The following data cover 15 crystals that contain oxygen. For each, the table gives the shear modulus, mean nearest-neighbour distance, transverse speed of sound and elastic constant C12, calculated with SevenNet-0 in SevenNet.

```
crystal     structure  shear modulus (GPa)  mean nearest-neighbour distance (Å)  transverse speed of sound (km/s)  C12 (GPa)
SiCO4           F-43m                 66.9                                1.416                               5.6     169.42
CaTa2O6      P4_2/mnm                 70.3                                2.035                               3.1     149.95
Hf2GeO6         P-3m1                 88.8                                2.094                               3.1     139.48
ZnIn2O4        spinel                 47.9                                2.101                               2.7     110.65
LiNiO2         P4/mmm                 62.4                                1.954                               3.6     106.53
CdO         rock salt                 44.0                                2.392                               2.4     106.33
NaTi4BiO8         R3m                 26.4                                2.026                               2.2      92.53
BaCaHf2O6      P4/mmm                 89.1                                2.233                               3.5      90.60
Sr2HfTiO6        P4/m                 96.7                                2.134                               3.9      89.29
La3LuO6           R-3                 41.3                                2.286                               2.5      85.83
Ca2ZnCl2O2     I4/mmm                 31.7                                2.350                               3.0      84.14
SrMnTeO6         P312                 38.8                                2.011                               2.8      79.38
Ag3SbO4         P-43n                 10.9                                2.103                               1.3      63.45
ZnAgAsO4          I-4                 16.9                                1.864                               1.9      48.61
Ba2NbO4        I4/mmm                 39.7                                2.253                               2.6      30.02
```

Broadly, the transverse speed of sound follows the shear modulus: a higher shear modulus mostly goes with a higher transverse speed of sound. CdO and Ca2ZnCl2O2 show an exception. The shear modulus is higher for CdO (44.0 GPa, against 31.7 GPa for Ca2ZnCl2O2), yet the transverse speed of sound of CdO is lower: 2.4 km/s against 3.0 km/s. Of the crystals listed, SiCO4 has the highest transverse speed of sound, at 5.6 km/s, and Ag3SbO4 has the lowest transverse speed of sound, at 1.3 km/s.